Calculated density, mean nearest-neighbour distance, Poisson's ratio and bulk modulus of crystals that contain tungsten

Below are 13 crystals that contain tungsten with their density, mean nearest-neighbour distance, Poisson's ratio and bulk modulus. We computed them with rev-vdW-DF2, using CP2K.

```
crystal   structure  density (g/cm³)  mean nearest-neighbour distance (Å)  Poisson's ratio  bulk modulus (GPa)
W3MoTe8        Imm2             8.70                                 2.76             0.21                39.2
WTe2       P6_3/mmc             9.15                                 2.76             0.22                39.5
WSe2      CdI2 type             9.03                                 2.57             0.26                45.2
WSeS          P-3m1             8.36                                 2.47             0.22                55.2
NbWMo2S8       Pmm2             5.46                                 2.43             0.24                64.0
WSe2           Pa-3             9.36                                 2.56             0.32               125.3
WAs2         I4/mcm            10.76                                 2.60             0.30               155.6
WO3          P4/nmm             6.92                                 1.83             0.26               174.0
WO3       ReO3 type             7.01                                 1.90             0.27               239.9
TaNbW2        F-43m            15.93                                 2.79             0.36               248.1
TaW            Cmmm            18.05                                 2.78             0.35               250.6
WC         wurtzite            13.01                                 1.98             0.39               272.7
WN         wurtzite            14.03                                 1.99             0.39               308.6
```

In bulk modulus, W3MoTe8 sits at the bottom with 39.2 GPa. WN sits at the top with 308.6 GPa. Where the Poisson's ratio is higher, the bulk modulus is usually higher too. WSe2 (Pa-3) is an exception. Its Poisson's ratio is higher than that of WO3 (P4/nmm) (0.32 against 0.26), but its bulk modulus is lower (125.3 GPa against 174.0 GPa). For the 3 crystals that contain selenium, the bulk modulus averages 75.2 GPa. The remaining crystals average 179.2 GPa.